Each of the 9 point defects in crystals that contain gallium in this table has its maximum shift of a host atom and maximum gap near the Fermi level from a PBE calculation run in the unnamed code.

```
crystal     crystal structure                                                     defect  max. shift of a host atom (Å)  max. gap near the Fermi level (eV)
GaIn4As5                 Imm2       As vacancy (next to 1 Ga and 3 In), cell of 29 atoms                           0.65                                0.27
Ga3InCd2O8               R-3m                          In interstitial, cell of 29 atoms                           1.85                                0.28
Sr6AlGaN6                 P-6                           H interstitial, cell of 29 atoms                           0.33                                0.39
AlGaAg2Se4                I-4          Al-on-Ag antisite (site 2 of 2), cell of 40 atoms                           0.13                                0.46
AlGa4P5                  Imm2                 Ga vacancy (site 2 of 2), cell of 29 atoms                           0.16                                1.45
AlGaInN3                   Cm  N vacancy (next to 1 Al, 1 Ga and 2 In), cell of 35 atoms                           0.28                                1.85
MgGa2O4                  Imma                        Ga-on-Mg antisite, cell of 28 atoms                           0.06                                2.24
Sc2GaInO6                  R3          In-on-Sc antisite (site 1 of 2), cell of 40 atoms                           0.07                                2.92
Al3GaO6                    R3                 Al vacancy (site 3 of 3), cell of 69 atoms                           0.19                                4.24
```

A larger maximum gap near the Fermi level generally goes with a smaller maximum shift of a host atom here, although individual crystals may not follow it. One pair that goes against it is the N vacancy in AlGaInN3 and the Al-on-Ag antisite in AlGaAg2Se4. Although the N vacancy in AlGaInN3 has the larger maximum gap near the Fermi level, 1.85 eV compared with 0.46 eV, its maximum shift of a host atom of 0.28 Å is larger than the 0.13 Å of the Al-on-Ag antisite in AlGaAg2Se4.

The same holds for the Al vacancy in Al3GaO6 compared with the Ga-on-Mg antisite in MgGa2O4. Although the Al vacancy in Al3GaO6 has a larger maximum gap near the Fermi level (4.24 eV versus 2.24 eV), its maximum shift of a host atom of 0.19 Å is larger than the value of 0.06 Å for the Ga-on-Mg antisite in MgGa2O4. Across the table, maximum gaps near the Fermi level run from 0.27 eV for the As vacancy in GaIn4As5 to 4.24 eV for the Al vacancy in Al3GaO6.